This table contains mean nearest-neighbour distance, band gap and density of 8 crystals that contain oxygen. The values come from PBEsol calculations run in VASP 6.6.1.

| crystal | structure | mean nearest-neighbour distance (Å) | band gap (eV) | density (g/cm³) |
|---|---|---|---|---|
| KYSi2O6 | I-42m | 1.9319 | 3.674 | 5.0 |
| WGeO4 | R-3m | 1.7727 | 2.122 | 3.2 |
| Mg2CdO3 | P-3m1 | 2.1573 | 2.020 | 5.5 |
| KLiMn2O4 | Pmm2 | 1.9803 | 0.426 | 3.8 |
| ZnCoO2 | P3m1 | 1.9485 | 0.000 | 5.6 |
| CeMnSbO | P4/nmm | 2.4424 | 0.000 | 7.8 |
| FeCuSO | Cm | 1.9961 | 0.000 | 5.4 |
| BaCaRu2O6 | Pm | 2.0898 | 0.000 | 6.5 |

Band gap and density tend to move in opposite directions here. Crystals with a larger band gap mostly show a lower density. The tendency does not hold for KYSi2O6 compared with WGeO4. With band gap values of 3.674 eV and 2.122 eV, their densities are 5.0 g/cm³ and 3.2 g/cm³, so the density of KYSi2O6 is higher.